# Computed band gap and density for crystals of space group Pn-3m

This table brings together 6 crystals of space group Pn-3m and their band gap and density. The numbers come from r2SCAN+rVV10 calculations run in VASP 6.6.1.

```
crystal,band gap (eV),density (g/cm³)
SiC2N4,4.8,1.23
Li2O,3.2,1.40
Cu2O,0.8,6.22
Ag2O,0.2,7.28
Hg2O,0.0,10.07
In2O,0.0,6.49
```

If you sort the crystals by band gap, the density generally falls as you go, if not at every single step. Not all crystals follow this pattern. The band gap is larger for Ag2O (0.2 eV) than for In2O (0.0 eV), whereas the density of Ag2O (7.28 g/cm³) is higher than that of In2O (6.49 g/cm³).